For 9 crystals that contain tellurium, the transverse speed of sound, bulk modulus and mean nearest-neighbour distance were calculated with PET-OMat-S. The program used was UPET. The table below shows the results. Keep in mind that a calculated crystal is not necessarily one that can be made. Some of the crystals here exist only on paper.

```
crystal	transverse speed of sound (km/s)	bulk modulus (GPa)	mean nearest-neighbour distance (Å)
Ba2CaTeO6 (Fm-3m)	3.288	104	2.202
Fe2TeC (Pmc2_1)	2.590	102	2.023
In2TeC (R3m)	1.766	44	2.394
Cd6HgTe7 (R3m)	1.488	34	2.870
Li2AlGaTeSe3 (P1)	2.103	33	2.490
HgCdTe2 (R3m)	1.447	33	2.876
Mn2HgTe3 (I-4m2)	1.463	32	2.768
NaSbTe2 (R-3m)	1.735	28	3.148
BiSb3Te3Se3 (Cm)	1.532	17	2.910
```

Of all crystals in the table, Ba2CaTeO6 has the highest transverse speed of sound and HgCdTe2 the lowest. As a rule of thumb for this table, the larger the mean nearest-neighbour distance, the lower the transverse speed of sound. Not every pair of crystals follows it. NaSbTe2 and Mn2HgTe3 do not follow this tendency. NaSbTe2 has the larger mean nearest-neighbour distance (3.148 Å against 2.768 Å), but its transverse speed of sound is higher (1.735 km/s against 1.463 km/s). For the 3 crystals that contain mercury, the mean transverse speed of sound is 1.466 km/s, compared with 2.169 km/s for the others.